## Net spin moment per atom, lattice parameter c, volume per atom and formation energy calculated for crystals of space group P6_3/mcm that contain silicon

A table of 11 crystals of space group P6_3/mcm that contain silicon is given below, with the net spin moment per atom, lattice parameter c, volume per atom and formation energy of each. These quantities were computed with PBE, and VASP was used for the calculations.

```
crystal      net moment per atom (μB)  c (Å)  volume per atom (Å³)  formation energy (eV/atom)
Mn5Si3                            1.4   4.78                  12.3                      -0.362
Fe5Si3                            0.9   4.68                  11.4                      -0.384
Zr3Mn2SiSn3                       0.7   5.71                  19.8                      -0.363
Cr5Si3B                           0.4   4.71                  11.1                      -0.333
V5Si3                             0.1   4.84                  13.3                      -0.536
Ti3Fe2Si3                         0.0   4.84                  13.4                      -0.656
Ta2V3Si3C                         0.0   5.37                  13.5                      -0.448
Ti3Co2Si3                         0.0   4.90                  13.2                      -0.655
Sc3V2Si3                          0.0   5.18                  16.4                      -0.675
Ti3V2Si3                          0.0   4.95                  14.4                      -0.752
V5Si3B                            0.0   4.84                  12.1                      -0.640
```

It can be seen that lattice parameter c and volume per atom mostly rise together: the crystals with a larger lattice parameter c usually have a larger volume per atom. Not all crystals follow the trend, as Ti3Co2Si3 and Ti3Fe2Si3 show. The lattice parameter c is larger for Ti3Co2Si3 (4.90 Å versus 4.84 Å), but the volume per atom of Ti3Co2Si3, 13.2 Å³, is smaller than that of Ti3Fe2Si3, 13.4 Å³. For Zr3Mn2SiSn3, the lattice parameter c is largest in the table, at 5.71 Å. For Fe5Si3, it is smallest, at 4.68 Å.